### Results: density and lattice parameter a of crystals of the Cu3Au type

This page collects the density and lattice parameter a of 7 crystals of the Cu3Au type, as calculated with PBEsol+D4 in GPAW 26.7.0. The mean atomic mass was worked out from the formula of each crystal, not from the calculations.

```
crystal  mean atomic mass (u)  density (g/cm³)  a (Å)
In3Sb                  116.55             7.60   4.67
InAg3                  109.61            10.55   4.10
Ag3Au                  130.15            13.19   4.03
CoPd3                   94.55            11.59   3.78
Ni3Pt                   92.79            13.27   3.59
TiCo3                   56.17             8.46   3.53
AlCo3                   50.95             7.80   3.51
```

The lattice parameter a is largest for In3Sb and smallest for AlCo3, at 4.67 Å and 3.51 Å respectively. The mean atomic mass and the lattice parameter a go roughly together in this table, in that a higher mean atomic mass usually comes with a larger lattice parameter a. Comparing Ag3Au and In3Sb shows an exception. The mean atomic mass is higher for Ag3Au (130.15 u) than for In3Sb (116.55 u). The lattice parameter a, however, is smaller for Ag3Au (4.03 Å) than for In3Sb (4.67 Å). Of the crystals in the table, 3 contain cobalt. Their mean lattice parameter a is 3.61 Å, while that of the others is 4.10 Å.